The table below lists static permittivity, minimum direct gap, shear modulus and longitudinal speed of sound for 15 crystals of space group P31m. All values are calculated, using PBEsol in VASP 6.6.1.

```
crystal	static relative permittivity	minimum direct gap (eV)	shear modulus (GPa)	longitudinal speed of sound (km/s)
Mg3Zn2CdSe6	8.9	1.487	17.6	4.208
Mg3Zn2CdSe3S3	8.5	1.733	19.3	4.697
MgZn3Cd2S6	8.8	1.743	23.4	4.896
Be5CdTe6	9.2	2.301	33.0	4.320
Al6SbAs3P2	11.8	1.654	37.8	5.996
Al5InP6	11.1	2.086	41.8	6.991
Y3Al2InN6	12.9	1.318	43.9	6.280
Al6P5N	11.4	1.560	49.3	8.108
Sc3Al2InN6	12.7	2.436	56.6	7.394
Al6PN5	10.8	3.147	96.3	9.841
Al2Ga3InN6	10.4	2.085	100.2	7.590
Al5GaN6	8.9	3.716	117.5	9.735
Al2GaB3N6	10.4	3.966	142.0	10.491
Si5PbC6	12.5	2.458	155.2	8.906
Si5SnC6	11.3	2.296	161.8	10.118
```

- If you sort by longitudinal speed of sound, the shear modulus mostly rises along with it. A higher longitudinal speed of sound tends to mean a higher shear modulus.
- Si5PbC6 and Al6PN5 are a counterexample. With 9.841 km/s against 8.906 km/s, Al6PN5 has the higher longitudinal speed of sound. But its shear modulus is lower: 96.3 GPa, against 155.2 GPa for Si5PbC6.
- The highest longitudinal speed of sound in the table belongs to Al2GaB3N6 (10.491 km/s). The lowest belongs to Mg3Zn2CdSe6 (4.208 km/s).
- I split the table. The 4 crystals that contain cadmium average 4.530 km/s in longitudinal speed of sound. The remaining ones average 8.314 km/s.

Keep in mind that some of these crystals exist only on paper. The calculations do not tell us whether all of them can be made.